### Computed densities of crystals of space group P4/nmm

For 11 crystals of space group P4/nmm, the table gives densities. The values come from PBEsol calculations run in the unnamed plane-wave code. The mean atomic mass follows directly from each formula and is not a result of the calculations.

\begin{tabular}{lrr}
\hline
crystal & mean atomic mass (u) & density (g/cm³) \\
\hline
PbSe & 143 & 8.65 \\
Fe2As & 62 & 8.43 \\
ZrSnTe & 113 & 7.90 \\
TiAg & 78 & 7.79 \\
SnO & 67 & 6.90 \\
InSe2 & 91 & 6.60 \\
CuI & 95 & 6.08 \\
MgI & 76 & 3.76 \\
CaO & 28 & 3.36 \\
BeCl & 22 & 2.29 \\
Mg2Si & 26 & 2.15 \\
\hline
\end{tabular}

At the top of the range in density stands PbSe with 8.65 g/cm³. At the bottom stands Mg2Si with 2.15 g/cm³. Crystals with a higher mean atomic mass mostly have a higher density as well. The trend does not hold for CuI and Fe2As. Although the mean atomic mass of CuI is higher (95 u versus 62 u), its density is lower (6.08 g/cm³ versus 8.43 g/cm³). Volume per atom explains the result. For CuI it is 26.0 Å³, for Fe2As only 12.2 Å³, and the difference is large enough that CuI is less dense despite its heavier atoms.